This table gives the density of states near the Fermi level and Fermi velocity of 15 crystals of three elements, as obtained from r2SCAN calculations carried out in GPAW 26.7.0. Before these calculations, the structures were relaxed with a different method, PBE+D3(BJ). The mean atomic mass in the table is not a result of the calculations. It follows directly from the chemical formula.

```
crystal,structure,mean atomic mass (u),DOS within 0.2 eV of the Fermi level (states/eV per atom),mean Fermi velocity (×10⁵ m/s)
ZrTeSe,P3m1,99.3,0.181,3.94
AuBiTe2,P3m1,165.3,0.227,3.20
ZnSnN2,P-6m2,53.0,0.238,2.85
ZnSiN2,P-6m2,30.4,0.254,5.16
GaAuSe2,P3m1,106.2,0.285,2.60
PtTeSe,P3m1,133.9,0.300,5.26
ZnGeN2,P-6m2,41.5,0.335,3.37
GaCuO2,P4mm,41.3,0.344,5.31
SnTeSe,P3m1,108.4,0.448,6.63
RhAsI,P3m1,101.6,0.470,5.13
NbSbCl,P3m1,83.4,0.497,4.53
VAsBr,P3m1,68.6,0.515,1.57
NbBiCl,P3m1,112.4,0.521,4.63
TaAsI,P3m1,127.6,0.653,4.22
Ni2TeSe,P4mm,81.0,0.889,3.65
```

The Fermi velocity is highest for SnTeSe (6.63 ×10⁵ m/s) and lowest for VAsBr (1.57 ×10⁵ m/s). Knowing the density of states near the Fermi level of a crystal in this set tells one little about its Fermi velocity. The density of states near the Fermi level hardly distinguishes VAsBr (0.515 states/eV per atom) from NbBiCl (0.521 states/eV per atom), but the Fermi velocity does: 1.57 ×10⁵ m/s against 4.63 ×10⁵ m/s.